This table holds calculated band gaps for 14 crystals of space group R32. The calculations were done in the unnamed code at the HSEsol level. All structures come from a preceding relaxation carried out with PBE. The mean atomic mass column needs no calculation, since it follows from the formula alone.

```
crystal    mean atomic mass (u)  band gap (eV)
ScGaO3                    32.54           5.26
BaSc2ZrO6                 41.45           4.40
BaSc2TiO6                 37.11           3.35
TaInO3                    68.75           0.24
BaSc2SnO6                 44.19           2.40
YInO3                     50.34           3.91
InPO3                     38.76           1.80
LuAlO3                    49.99           5.75
YTlO3                     68.26           2.13
AlBiO3                    56.79           2.10
YScO3                     36.37           6.07
YAlO3                     32.78           5.70
BaSc2HfO6                 50.17           4.17
ScAlO3                    23.99           6.23
```

- The largest band gap in the table belongs to ScAlO3, at 6.23 eV. The smallest belongs to TaInO3, at 0.24 eV.
- On the whole, a larger band gap goes together with a lower mean atomic mass in this table.
- Compare YInO3 with InPO3. The band gap of YInO3 is larger (3.91 eV against 1.80 eV), while its mean atomic mass is higher (50.34 u against 38.76 u), contrary to the tendency.
- Likewise, LuAlO3 does not follow the tendency when set beside BaSc2TiO6. Although LuAlO3 has a larger band gap than BaSc2TiO6 (5.75 eV and 3.35 eV), its mean atomic mass is higher, at 49.99 u against 37.11 u for BaSc2TiO6.
- If we separate the 3 crystals that contain indium from the rest, their mean band gap is 1.98 eV, against 4.32 eV for the rest.
- Going down a group in the series BaSc2TiO6 3.35 eV, BaSc2ZrO6 4.40 eV, BaSc2HfO6 4.17 eV, the band gap does not change in one direction throughout.

Whether each of these crystals can be made is not something these calculations answer. Some of them exist only on paper.